For 14 crystals that contain cadmium we list here the formation energy and volume per atom, which were obtained from calculations with MACE-MPA-0+D3(BJ), carried out in MACE. Of the quantities in the table, only the mean atomic mass is not a calculated result, being given by the formula of each crystal.

```
crystal       structure  mean atomic mass (u)  formation energy (eV/atom)  volume per atom (Å³)
CdHg4Te5           Imm2                   155                     -0.1471                 35.30
CdS2               Pa-3                    59                     -0.4671                 20.97
Zn5CdSe2S4           Cm                    60                     -0.7672                 21.39
CdCl2             P-4m2                    61                     -1.2016                 29.28
ZnCdO2               Cm                    52                     -1.3462                 14.16
CdSnO3             Pnma                    56                     -1.6641                 12.31
GaIn3Cd2O8         R-3m                    55                     -1.7002                 13.52
GaInCdO4            R3m                    52                     -1.7147                 13.05
MgZn2CdO4            Pm                    41                     -1.7696                 13.06
TiCd2SnO6            R3                    49                     -2.0377                 12.62
CaMg2ZnCd2O6         Cm                    40                     -2.0762                 14.25
MgAlGa3CdO8         R3m                    36                     -2.2993                 10.87
ZnBe6CdO8          Imm2                    22                     -2.3070                  8.99
MgAl3GaCdO8         R3m                    30                     -2.7034                 10.34
```

The formation energy and the mean atomic mass tend to go together: where the formation energy is higher, the mean atomic mass is mostly higher as well. A departure from this tendency is seen for CdS2 and CdCl2. Of the two, CdS2 has the higher formation energy, -0.4671 eV/atom compared with -1.2016 eV/atom, whereas its mean atomic mass, 59 u, is lower than the 61 u of CdCl2. A mean formation energy of -1.9618 eV/atom is found for the 10 crystals that contain oxygen, and of -0.6458 eV/atom for the rest. The formation energies range from -2.7034 eV/atom for MgAl3GaCdO8 up to -0.1471 eV/atom for CdHg4Te5.